**Films that contain gallium: minimum direct gap and ionisation energy**

Each row is one of 15 films that contain gallium. The columns give the minimum direct gap and ionisation energy. These are calculated values (HSE06@PBE, GPAW). Before these calculations, the structures were relaxed with a different method, r2SCAN.

```
crystal,crystal structure,film,minimum direct gap (eV),ionisation energy (eV)
GaAlP2(11-20),P3m1,7.7 Å,2.7,6.14
Ga3AlAs4(11-20),P3m1,10.0 Å,2.1,5.56
AlGaO3(010),Cc,8.4 Å,5.0,8.46
AlGaInAs3(11-20),P3m1,4.2 Å,2.5,5.75
AlGaBAs3(11-20),P3m1,5.8 Å,0.9,4.94
GaP(110),zinc blende,13.6 Å,2.4,5.74
AlGa2P3(100),C2,5.8 Å,1.2,5.94
GaAlAs2(11-20),R3m,4.0 Å,2.6,5.86
Al2GaAsP2(010),Imm2,3.9 Å,2.9,6.11
AlGa4As5(100),Imm2,4.0 Å,2.4,5.73
AlGa2N3(100),Imm2,7.9 Å,3.2,6.48
Ga3As2P(010),Imm2,11.8 Å,2.0,5.36
AlGaInP3(010),Cm,7.9 Å,2.3,5.92
Al2Ga2AsP3(010),Cm,5.9 Å,1.2,5.92
Ga2InP3(110),Cmc2_1,11.6 Å,2.4,5.80
```

Crystals with a larger minimum direct gap tend to have a higher ionisation energy as well. The trend is not strict. For GaP(110) the minimum direct gap is 2.4 eV, for AlGa2P3(100) it is 1.2 eV. So GaP(110) has the larger minimum direct gap. But the ionisation energy of GaP(110) (5.74 eV) is lower than that of AlGa2P3(100) (5.94 eV). Likewise, AlGa4As5(100) does not follow the trend when set against Al2Ga2AsP3(010). Its minimum direct gap is larger (2.4 eV versus 1.2 eV). But its ionisation energy is lower (5.73 eV versus 5.92 eV). Of all crystals in the table, AlGaO3(010) has the highest ionisation energy (8.46 eV). AlGaBAs3(11-20) has the lowest ionisation energy (4.94 eV).